Using PBE in VASP 6.6.1, we calculated the volume per atom and density of 8 crystals that contain fluorine, and the results are collected in the table below. The mean atomic mass needs no calculation of this kind, as it follows from the formula alone.

<table>
<tr><th>crystal</th><th>structure</th><th>volume per atom (Å³)</th><th>mean atomic mass (u)</th><th>density (g/cm³)</th></tr>
<tr><td>Ta2F</td><td>P4/nmm</td><td>15.5</td><td>127.0</td><td>13.59</td></tr>
<tr><td>SmIrF</td><td>P4/mmm</td><td>17.6</td><td>120.5</td><td>11.40</td></tr>
<tr><td>Lu4SiF</td><td>P4/mmm</td><td>24.1</td><td>124.5</td><td>8.57</td></tr>
<tr><td>ZrTlF3</td><td>P4bm</td><td>17.2</td><td>70.5</td><td>6.79</td></tr>
<tr><td>MgTlF4</td><td>P6/mmm</td><td>13.9</td><td>50.8</td><td>6.07</td></tr>
<tr><td>KZnF3</td><td>Cm</td><td>14.1</td><td>32.3</td><td>3.81</td></tr>
<tr><td>Si2F3</td><td>C2/m</td><td>13.3</td><td>22.6</td><td>2.83</td></tr>
<tr><td>KLiF2</td><td>R-3m</td><td>13.3</td><td>21.0</td><td>2.62</td></tr>
</table>

The mean atomic mass and the volume per atom move together for most of these crystals, a higher mean atomic mass generally coming with a larger volume per atom. One pair that breaks the pattern is Ta2F and SmIrF. Although Ta2F has a higher mean atomic mass (127.0 u, compared with 120.5 u for SmIrF), its volume per atom is smaller (15.5 Å³, compared with 17.6 Å³).